The table lists the Young's modulus, elastic constant C44, mean nearest-neighbour distance and elastic constant C11 of 9 crystals that contain chromium, which I calculated with MACE-MPA-0 in MACE.

```
crystal            Young's modulus (GPa)  C44 (GPa)  mean nearest-neighbour distance (Å)  C11 (GPa)
NbCrMo (P3m1)                      172.2      111.0                                2.660     305.36
Cr2FeTe4 (spinel)                   48.9       22.0                                2.646      61.79
CrGaCo2 (Heusler)                  173.1      131.1                                2.479     200.94
CrSi2 (P6_422)                     339.7      144.7                                2.445     364.98
HfCr3N4 (Pm-3m)                    228.8       61.3                                2.135     410.32
Cr2WMoN4 (P3m1)                    448.2      163.4                                2.097     578.00
ZrCrSiN3 (P3m1)                    216.9      114.0                                2.020     292.40
CrB2 (P6_3/mmc)                    527.9      205.7                                1.863     597.09
LaCr2BO6 (R32)                     133.7       31.7                                1.772     263.23
```

The Young's modulus and the elastic constant C11 tend to go together: a higher Young's modulus mostly comes with a higher elastic constant C11. Compared with NbCrMo, CrGaCo2 has a higher Young's modulus (173.1 GPa against 172.2 GPa) and still an elastic constant C11 that is lower (200.94 GPa against 305.36 GPa).